### Calculated formation energy, density and mean nearest-neighbour distance for crystals of space group R3m that contain nitrogen

This table collects calculated formation energy, density and mean nearest-neighbour distance for 14 crystals of space group R3m that contain nitrogen. The method throughout is PBEsol, and the program is VASP 6.6.1. Not all crystals in this list are known to be makeable, and calculations like these cannot settle that. Some exist only on paper.

| crystal | formation energy (eV/atom) | density (g/cm³) | mean nearest-neighbour distance (Å) |
|---|---|---|---|
| AlInB2N4 | −0.49 | 4.9 | 1.682 |
| Al2GaIn2N5 | −0.64 | 5.6 | 1.944 |
| TiWN | −0.84 | 11.4 | 2.079 |
| GaSb4N5 | 0.41 | 5.7 | 2.092 |
| Sc2In2BN5 | −0.43 | 6.3 | 2.167 |
| CaScGaN2 | −1.13 | 4.4 | 2.168 |
| Zr2Nb2VN5 | −1.48 | 7.7 | 2.178 |
| Zr2Hf3CN4 | −1.81 | 11.1 | 2.257 |
| Al3InSb3N | −0.09 | 4.9 | 2.266 |
| YSc4In2N7 | −1.38 | 5.9 | 2.271 |
| YSc2In2N5 | −1.12 | 6.4 | 2.289 |
| Al3In2As4N | −0.22 | 4.7 | 2.347 |
| ZrHfGeN | −1.24 | 9.7 | 2.376 |
| Ga2In5As6N | −0.10 | 5.7 | 2.464 |

- The largest mean nearest-neighbour distance in the table belongs to Ga2In5As6N (2.464 Å). The smallest mean nearest-neighbour distance belongs to AlInB2N4 (1.682 Å).
- No clear connection between the density and the mean nearest-neighbour distance can be seen in these data.
- A similar density does not guarantee a similar mean nearest-neighbour distance. For Al2GaIn2N5 and Ga2In5As6N the density is 5.6 g/cm³ and 5.7 g/cm³, while the mean nearest-neighbour distance is 1.944 Å and 2.464 Å.